**Calculated band gaps of crystals of space group Imm2 that contain germanium**

Listed here are 9 crystals of space group Imm2 that contain germanium together with their band gaps. The calculations used HSE06@PBE as implemented in GPAW 26.7.0. Geometries come from a prior relaxation with r2SCAN. The column of mean atomic mass is taken from the formulas alone.

| crystal | mean atomic mass (u) | band gap (eV) |
|---|---|---|
| SiGe5 | 65 | 0.9 |
| SiGe3 | 61 | 0.6 |
| SiGe2 | 58 | 1.0 |
| Si4GeSn | 51 | 0.7 |
| BaGe6N8 | 46 | 4.2 |
| Si2Ge | 43 | 1.1 |
| SrGe6N8 | 42 | 4.2 |
| Si3Ge3N8 | 30 | 3.4 |
| SiGeO4 | 27 | 6.2 |

The band gap is largest for SiGeO4 and smallest for SiGe3, at 6.2 eV and 0.6 eV respectively. As a rule, the entries with a larger band gap are those with a lower mean atomic mass.

The trend does not hold for BaGe6N8 and Si3Ge3N8. Although the band gap of BaGe6N8 is larger (4.2 eV versus 3.4 eV), its mean atomic mass is higher (46 u versus 30 u). The mean band gap is 3.9 eV among the 3 crystals that contain nitrogen and 1.8 eV among the others.